This table collects RPBE results for the density and volume per atom of 11 crystals of two elements. I performed the calculations with GPAW 26.7.0. The mean atomic mass is taken from the formula of each crystal and does not come from the computations.

```
crystal               density (g/cm³)  mean atomic mass (u)  volume per atom (Å³)
NbRh (P4/mmm)                   10.07                  97.9                  16.1
In2Au (antifluorite)             9.09                 142.2                  26.0
LiHg (CsCl type)                 8.57                 103.8                  20.1
TiNi (CsCl type)                 6.31                  53.3                  14.0
Cu2O (Pn-3m)                     5.65                  47.7                  14.0
GaN (wurtzite)                   5.61                  41.9                  12.4
NiSi2 (fluorite)                 4.58                  38.3                  13.9
GaF (CsCl type)                  4.52                  44.4                  16.3
TiC (WC type)                    4.50                  29.9                  11.1
SiC (P6_3mc)                     3.10                  20.0                  10.7
CaCl2 (rutile)                   1.99                  37.0                  30.9
```

A higher mean atomic mass mostly goes along with a higher density in this set. An exception is found for In2Au and NbRh: the mean atomic mass of In2Au is higher (142.2 u against 97.9 u), yet its density is lower (9.09 g/cm³ against 10.07 g/cm³).

The lower density of In2Au compared with NbRh comes from its larger volume per atom, 26.0 Å³ against 16.1 Å³. Density equals the mean atomic mass over the volume per atom, so the extra room outweighs the heavier atoms of In2Au. In terms of density, NbRh (10.07 g/cm³) and CaCl2 (1.99 g/cm³) mark the two ends of the set. The densities from RPBE should be read as slightly low, since this method usually gives slightly larger volumes than measured.